## Crystals of space group C2/m that contain tellurium: calculated density, volume per atom, lattice parameter c and lattice parameter b

The table below summarises the density, volume per atom, lattice parameter c and lattice parameter b of 10 crystals of space group C2/m that contain tellurium. All values were obtained from r2SCAN+rVV10 calculations performed in VASP.

| crystal | density (g/cm³) | volume per atom (Å³) | c (Å) | b (Å) |
|---|---|---|---|---|
| PtMoTe4 | 8.546 | 26.0 | 7.060 | 3.75 |
| VPt2Te6 | 8.626 | 25.8 | 5.596 | 3.96 |
| Ge6Te2Se3S | 5.773 | 23.0 | 8.043 | 4.03 |
| Sb4Te3S3 | 5.469 | 29.3 | 6.947 | 4.09 |
| PtSn3Te8 | 7.430 | 29.3 | 7.276 | 4.19 |
| Sn6Te2Se3S | 6.125 | 27.9 | 8.582 | 4.29 |
| GeBiSbTe4 | 6.804 | 31.9 | 7.458 | 4.30 |
| GeSnSb4Te8 | 6.320 | 31.9 | 7.471 | 4.30 |
| Bi4AsTe4Br | 7.462 | 33.4 | 7.549 | 4.31 |
| SnBiSbTe4 | 6.807 | 33.5 | 7.596 | 4.38 |

- Of the crystals considered, SnBiSbTe4 has the largest lattice parameter b, at 4.38 Å, whereas PtMoTe4 has the smallest, at 3.75 Å.
- In broad terms, the lattice parameter b tends to be larger where the volume per atom is larger.
- Comparing PtMoTe4 with Ge6Te2Se3S illustrates a departure from the trend. With a volume per atom of 26.0 Å³ against 23.0 Å³, PtMoTe4 might be expected to follow the pattern, yet its lattice parameter b of 3.75 Å is smaller than the 4.03 Å found for Ge6Te2Se3S.
- A mean lattice parameter b of 3.97 Å is obtained for the 3 crystals that contain platinum, as opposed to 4.24 Å for the rest of the set.